**Results for crystals that contain oxygen: band gap and formation energy**

The table lists the band gap and formation energy of 11 crystals that contain oxygen, as calculated with PBE in CP2K. Values of mean atomic mass are taken from the formula and were not calculated.

```
crystal       structure  band gap (eV)  mean atomic mass (u)  formation energy (eV/atom)
Mg2SiCO6            R32            4.2                    18                     -2.2430
ZrTeO      half-Heusler            0.6                    78                     -0.7924
MgSiO3              R3c            4.9                    20                     -2.5464
BaZrSi3O9         P-6c2            4.8                    33                     -2.9991
BaLi2YO5         P4/mmm            0.0                    36                     -1.9755
ZrNb3O8            Cmmm            0.0                    41                     -2.6752
CaSb2O6           Fm-3m            0.0                    42                     -1.2463
Hg2MoO4          I4/mmm            0.0                    80                     -0.9185
Cd2GeSnO6            R3            0.5                    51                     -1.2209
P2Te2O           P4/nmm            0.0                    67                      0.0975
TiSi3O8            Pmm2            1.6                    22                     -2.5995
```

Averaged over the 4 crystals that contain silicon, the band gap is 3.9 eV. The remaining crystals average 0.2 eV. Where the mean atomic mass is higher, the band gap is usually smaller. Not all crystals follow this pattern. For ZrTeO, the mean atomic mass is 78 u and thus higher than the 36 u of BaLi2YO5, while the band gap of ZrTeO (0.6 eV) is larger than that of BaLi2YO5 (0.0 eV).